The table covers 9 films with (11-20) faces. Each row gives surface energy, density of states near the Fermi level and mean nearest-neighbour distance as calculated with PBEsol, using VASP 6.6.1.

```
crystal,crystal structure,film,surface energy (J/m²),DOS within 0.2 eV of the Fermi level (states/eV per atom),mean nearest-neighbour distance (Å)
Sb(11-20),R-3m,13.0 Å,0.519,0.317,2.8622
InAgSe2(11-20),R-3m,5.9 Å,0.616,0.459,2.6943
PdBi(11-20),NiAs type,8.5 Å,0.841,0.510,2.7529
GeSn2Pb(11-20),P3m1,6.7 Å,0.458,0.550,2.7516
CoCu(11-20),R-3m,7.4 Å,2.324,1.081,2.3662
Al2GaCo2(11-20),P3m1,4.0 Å,1.875,1.084,2.3895
RuMo(11-20),WC type,4.1 Å,2.985,1.323,2.5163
NiPd(11-20),R-3m,5.3 Å,2.096,1.757,2.4591
Lu(11-20),hcp,5.2 Å,1.252,1.834,3.2228
```

On the whole, the surface energy rises with the density of states near the Fermi level: where the density of states near the Fermi level is higher, the surface energy tends to be higher too. Compare Lu(11-20) with CoCu(11-20). The density of states near the Fermi level is 1.834 states/eV per atom for Lu(11-20) and 1.081 states/eV per atom for CoCu(11-20). The surface energy is 1.252 J/m² and 2.324 J/m². So Lu(11-20) has the higher density of states near the Fermi level and yet the lower surface energy. Of all the crystals here, RuMo(11-20) comes out with the highest surface energy (2.985 J/m²), while GeSn2Pb(11-20) has the lowest (0.458 J/m²).